**Change in volume per atom and distance to the site's neighbours of point defects in crystals that contain silicon**

The values in this table were calculated, not taken from elsewhere: change in volume per atom and distance to the site's neighbours for 6 point defects in crystals that contain silicon, from PET-OMat-S runs in UPET 0.3.1.

```
crystal   crystal structure                                                                defect  change in volume (%)  mean distance to neighbours (Å)
Si                 I4_1/amd                                                              6.25% In                 8.189                            2.842
Si5Sn                 P-3m1                                            In-doped, cell of 36 atoms                 1.189                            2.681
CoNi3Si8               Cmmm                                                              6.25% Ge                 1.236                            2.582
SiGe                    R3m                      25% Mn, +2.4% biaxial strain in the (0001) plane                −1.115                            2.405
CaSi2                  R-3m  Ni-doped, −1.2% biaxial strain in the (0001) plane, cell of 48 atoms                −0.396                            2.252
SiC                     R3m                                                               4.76% N                −0.657                            1.918
```

Crystals with a larger distance to the site's neighbours mostly had a larger change in volume per atom as well. This did not hold for In-doped Si5Sn compared with CoNi3Si8 with 6.25% Ge. With a larger distance to the site's neighbours of 2.681 Å against 2.582 Å, In-doped Si5Sn still had a smaller change in volume per atom, 1.189 % against 1.236 %. Of all the crystals in the table, Si with 6.25% In came out with the largest change in volume per atom, 8.189 %, while SiGe with 25% Mn came out with the smallest change in volume per atom, −1.115 %.